**Summary of mean nearest-neighbour distance and shear modulus for crystals of three elements**

The following table gives mean nearest-neighbour distance and shear modulus for 16 crystals of three elements. These are calculated values, obtained with the unnamed plane-wave code at the PBE+D3(BJ) level.

```
crystal    structure  mean nearest-neighbour distance (Å)  shear modulus (GPa)
MgSiN2           R3m                                1.782                 82.2
WSeS           P-3m1                                2.452                 46.5
Hf2SeS3         P3m1                                2.562                 27.6
Hf3SeS5         P31m                                2.551                 27.6
Zr2Se3S           Cm                                2.617                 26.6
HfMoS4         P-6m2                                2.476                 26.1
Bi2Te2Se        R-3m                                3.057                 23.3
Sn3PbO4         I4mm                                2.247                 21.3
HfSn3Se8       P-3m1                                2.702                 18.7
Zn2NCl           R3m                                2.048                 17.6
In4SeS3          R3m                                2.567                 16.0
GeSn3S8        I-42m                                2.354                 14.7
Ta2Br5Cl3         Cm                                2.480                  8.5
Cd2PCl           R3m                                2.538                  7.9
CaPb3I8        P-3m1                                3.175                  7.1
Be2I3Br           Cm                                2.302                  5.9
```

The largest mean nearest-neighbour distance belongs to CaPb3I8 (3.175 Å) and the smallest to MgSiN2 (1.782 Å). The shear modulus shows no clear dependence on the mean nearest-neighbour distance in these results. WSeS and Ta2Br5Cl3 have nearly the same mean nearest-neighbour distance (2.452 Å and 2.480 Å) but clearly different shear moduli (46.5 GPa and 8.5 GPa).